**Crystals that contain tin compared by mean nearest-neighbour distance and formation energy**

This table gives calculated values of the mean nearest-neighbour distance and formation energy for 9 crystals that contain tin, obtained with MACE-MPA-0 in MACE.

```
crystal,mean nearest-neighbour distance (Å),formation energy (eV/atom)
SiGe2Sn (Pmn2_1),2.467,0.06
CoSn (P6/mmm),2.612,-0.11
BeSnP2 (I-42d),2.278,-0.24
HfWSnC (R3m),2.372,-0.34
CdCu2SnO4 (C2/m),1.940,-1.18
Na2SnAsCO7 (P2_1/m),1.718,-1.68
Sr3Ru2SnO9 (P4/mmm),2.167,-2.03
HfSnPb2O6 (R3m),2.138,-2.14
Zr2SiSnO8 (P-1),1.927,-2.78
```

The formation energy ranges from -2.78 eV/atom for Zr2SiSnO8 to 0.06 eV/atom for SiGe2Sn. With some exceptions, the crystals with larger mean nearest-neighbour distances are also those with higher formation energies. Compare Sr3Ru2SnO9 (mean nearest-neighbour distance 2.167 Å, formation energy -2.03 eV/atom) with CdCu2SnO4 (mean nearest-neighbour distance 1.940 Å, formation energy -1.18 eV/atom). The mean nearest-neighbour distance is larger for Sr3Ru2SnO9, but the formation energy is lower, contrary to the tendency. With mean nearest-neighbour distances of 1.940 Å and 1.927 Å, CdCu2SnO4 and Zr2SiSnO8 are almost equal in mean nearest-neighbour distance. Their formation energies, -1.18 eV/atom and -2.78 eV/atom, are not.